**Table of volume per atom and density of states near the Fermi level for crystals that contain selenium**

The following table covers 13 crystals that contain selenium. The volume per atom and density of states near the Fermi level given there were calculated in VASP with PBEsol. I should add that the mean atomic mass comes from the formula, not from the calculations.

| crystal | volume per atom (Å³) | DOS within 0.2 eV of the Fermi level (states/eV per atom) | mean atomic mass (u) |
|---|---|---|---|
| Sr2FeSeO6 (Fm-3m) | 11.801 | 0.10 | 40.61 |
| CdSnSeO2 (P4/mmm) | 17.564 | 0.21 | 68.42 |
| Ba2Fe2H2Se2O (I4/mmm) | 17.971 | 0.42 | 62.48 |
| Cr3Te2Se (P-6m2) | 20.894 | 0.46 | 81.69 |
| BaFe2Se4 (I4/m) | 22.098 | 0.74 | 80.70 |
| Cd5TeSe2S2 (R-3m) | 22.222 | 0.16 | 91.17 |
| Zn2SnTeSe2 (P-3m1) | 22.223 | 0.15 | 89.17 |
| AlAuSe2 (R3m) | 24.860 | 0.16 | 95.47 |
| BaTiSe3 (P4mm) | 24.969 | 0.28 | 84.42 |
| CrWSe6 (P4/mmm) | 28.005 | 0.99 | 88.71 |
| TlAgSe2 (R3m) | 28.403 | 0.28 | 117.55 |
| YSbTeSe (R3m) | 28.486 | 0.49 | 104.31 |
| InSe (wurtzite) | 30.781 | 0.40 | 96.90 |

There is a general tendency for the mean atomic mass to be higher where the volume per atom is larger. This does not hold for BaTiSe3 and Cd5TeSe2S2. The volume per atom of BaTiSe3 is larger, at 24.969 Å³ against 22.222 Å³, but its mean atomic mass is lower, at 84.42 u against 91.17 u. Likewise, CrWSe6 has a larger volume per atom than AlAuSe2, at 28.005 Å³ against 24.860 Å³, but a lower mean atomic mass, at 88.71 u against 95.47 u. The mean volume per atom is 15.779 Å³ for the 3 crystals that contain oxygen, against 25.294 Å³ for the rest. The volume per atom ranges from 11.801 Å³ for Sr2FeSeO6 to 30.781 Å³ for InSe.